# Minimum direct gap and density of crystals of space group R-3m that contain tellurium

The table below lists the minimum direct gap and density of 9 crystals of space group R-3m that contain tellurium, which we calculate with PBEsol in Quantum ESPRESSO 7.5.

```
crystal     minimum direct gap (eV)  density (g/cm³)
KYTe2                          2.08            4.657
SrCaTe2                        2.35            4.740
RbYTe2                         2.00            4.964
NaLaTe2                        2.05            5.166
YTeF                           0.74            5.513
LiSbTe2                        0.72            5.828
SrPbTe2                        1.48            6.534
SnPb4Te3S2                     0.22            7.834
CdPb3Te4                       0.65            8.173
```

For density, the values run between 4.657 g/cm³ for KYTe2 and 8.173 g/cm³ for CdPb3Te4. The table shows a tendency for minimum direct gap to fall where density rises. One departure is seen for SrCaTe2, whose density of 4.740 g/cm³ is higher than the 4.657 g/cm³ of KYTe2, while its minimum direct gap of 2.35 eV is larger than the 2.08 eV of KYTe2.